# Crystals that contain magnesium and their Young's modulus, density and volume per atom

We worked through 14 crystals that contain magnesium in SevenNet, computing the Young's modulus, density and volume per atom of each with SevenNet-l3i5, and the results went into the table below.

\begin{tabular}{lrrrr}
\hline
crystal & structure & Young's modulus (GPa) & density (g/cm³) & volume per atom (Å³) \\
\hline
Mg6BiSbAs2 & Aem2 & 45.28 & 3.79 & 27.4 \\
Ca2MgPdPt & Imm2 & 62.55 & 5.92 & 22.8 \\
MgS2 & R-3m & 30.87 & 2.33 & 21.0 \\
Mg3ZnSe2S2 & P4/mmm & 95.90 & 3.92 & 19.1 \\
Mg3ZnS4 & Pm-3m & 102.18 & 3.13 & 17.7 \\
MgZnCd2Hg2O6 & Cm & 58.72 & 7.08 & 15.9 \\
MgZnCd4N4 & P4/mmm & 68.59 & 6.38 & 15.5 \\
Mg2Zn2Cd2SO5 & Cm & 77.25 & 4.74 & 15.1 \\
Mg3Zn4CdO8 & Pm & 99.62 & 4.63 & 12.9 \\
MgAgF3 & cubic perovskite & 93.98 & 4.96 & 12.7 \\
MgZnF4 & Cmmm & 105.84 & 3.90 & 11.8 \\
Mg3ZnSi2O8 & Pmc2\_1 & 144.35 & 3.55 & 10.8 \\
MgZnGeO4 & Imma & 196.10 & 5.06 & 10.6 \\
Mg3ZnO4 & Cmmm & 211.35 & 4.29 & 9.8 \\
\hline
\end{tabular}

On the whole, volume per atom and Young's modulus pulled in opposite directions here. Where the volume per atom was larger, the Young's modulus was mostly lower. An exception we marked was Mg3ZnSe2S2. Its volume per atom of 19.1 Å³ was larger than the 15.5 Å³ of MgZnCd4N4, but its Young's modulus of 95.90 GPa came out higher than the 68.59 GPa of MgZnCd4N4. Looking down the Young's modulus column, Mg3ZnO4 came out on top with 211.35 GPa, while MgS2 was at the other end with 30.87 GPa. We grouped together the 10 crystals that contain zinc. Their Young's modulus averaged 115.99 GPa, while the other crystals averaged 58.17 GPa.

Calculations of this sort did not show which of these crystals can be made, and some of them have only ever existed on paper.